Computed values of mean nearest-neighbour distance and density of states near the Fermi level for crystals that contain carbon

The table below lists the mean nearest-neighbour distance and density of states near the Fermi level of 9 crystals that contain carbon, as calculated with r2SCAN in the unnamed code. Unlike the other columns, the mean atomic mass is determined by the formula alone and was not calculated.

<table>
<tr><th>crystal</th><th>mean nearest-neighbour distance (Å)</th><th>DOS within 0.2 eV of the Fermi level (states/eV per atom)</th><th>mean atomic mass (u)</th></tr>
<tr><td>Ti6AlInC2 (P4/mmm)</td><td>2.27</td><td>0.594</td><td>45.3</td></tr>
<tr><td>Ti2VCN2 (I4mm)</td><td>2.07</td><td>0.448</td><td>31.1</td></tr>
<tr><td>ZrAlSiC (P4/mmm)</td><td>2.41</td><td>0.497</td><td>39.6</td></tr>
<tr><td>V2GeC (R3m)</td><td>2.17</td><td>0.646</td><td>46.6</td></tr>
<tr><td>Ta2Nb3C5 (C2/m)</td><td>2.22</td><td>0.324</td><td>70.1</td></tr>
<tr><td>GaMo2C (P6_3/mmc)</td><td>2.27</td><td>0.537</td><td>68.4</td></tr>
<tr><td>Nb2GaC (P6_3/mmc)</td><td>2.34</td><td>0.417</td><td>66.9</td></tr>
<tr><td>TaNb2CN2 (P3m1)</td><td>2.23</td><td>0.387</td><td>67.8</td></tr>
<tr><td>Ti4V2CN (P-3m1)</td><td>2.27</td><td>1.053</td><td>39.9</td></tr>
</table>

Of all the entries, ZrAlSiC shows the largest mean nearest-neighbour distance (2.41 Å) and Ti2VCN2 the smallest (2.07 Å). In these data the density of states near the Fermi level shows no consistent dependence on the mean nearest-neighbour distance.